The table below gives the maximum atomic spin moment and gap between filled and empty levels of 9 point defects in crystals that contain silicon, as calculated with PBE+D3 in CP2K. All structures used here were first relaxed with PBEsol.

```
crystal    crystal structure                                      defect  max. spin moment of an atom (μB)  gap between filled and empty levels (eV)
CaMgSi2O6               C2/c                  Cu-doped, cell of 40 atoms                               0.8                                     2.024
Si3SnO8                   C2  Si vacancy (site 2 of 2), cell of 23 atoms                               0.9                                     0.899
SiC              zinc blende            C interstitial, cell of 55 atoms                               0.0                                     0.000
SrSi6N8                 Imm2                                     12.5% C                               0.8                                     0.561
Si3Ge3N8                R-3m                                     3.12% C                               0.5                                     0.283
SiO2                P4_12_12                  Ga-doped, cell of 24 atoms                               0.2                                     0.000
SnSiO4                    P2                                     8.33% N                               0.7                                     0.773
Si3N4                 P6_3/m   N vacancy (site 1 of 2), cell of 27 atoms                               0.3                                     0.000
Si7Ge5N16                 P1                  Sb-doped, cell of 28 atoms                               0.5                                     0.284
```

Crystals with a larger maximum atomic spin moment tend, on the whole, to have a larger gap between filled and empty levels as well. Compare the Si vacancy in Si3SnO8 and Cu-doped CaMgSi2O6: the maximum atomic spin moment is larger for the Si vacancy in Si3SnO8 (0.9 μB against 0.8 μB), whereas the gap between filled and empty levels of the Si vacancy in Si3SnO8 is smaller (0.899 eV against 2.024 eV). This does not follow the tendency.